The rows hold 8 crystals of space group I4/mcm. Their band gaps are calculated values, obtained with HSEsol in the unnamed plane-wave code. All crystal structures had been relaxed with r2SCAN before these calculations. Unlike the other values, mean atomic mass is taken directly from the formula.

| crystal | mean atomic mass (u) | band gap (eV) |
|---|---|---|
| ZnPbTe2 | 132 | 0.3 |
| CoMo2 | 84 | 0.0 |
| Nb2Ni | 82 | 0.0 |
| VMo4Si2Ge | 70 | 0.0 |
| AlBiO3 | 57 | 2.6 |
| AlInO3 | 38 | 2.1 |
| AlGaO3 | 29 | 1.9 |
| ScAlO3 | 24 | 4.4 |

Averaged over the 4 crystals that contain oxygen, the band gap is 2.8 eV. Over all other crystals it is 0.1 eV. Band gap and mean atomic mass run in opposite directions, as a rule. A larger band gap mostly comes with a lower mean atomic mass. ZnPbTe2 breaks the tendency. With 0.3 eV, its band gap is larger than the 0.0 eV of Nb2Ni. Its mean atomic mass of 132 u is higher than the 82 u of Nb2Ni.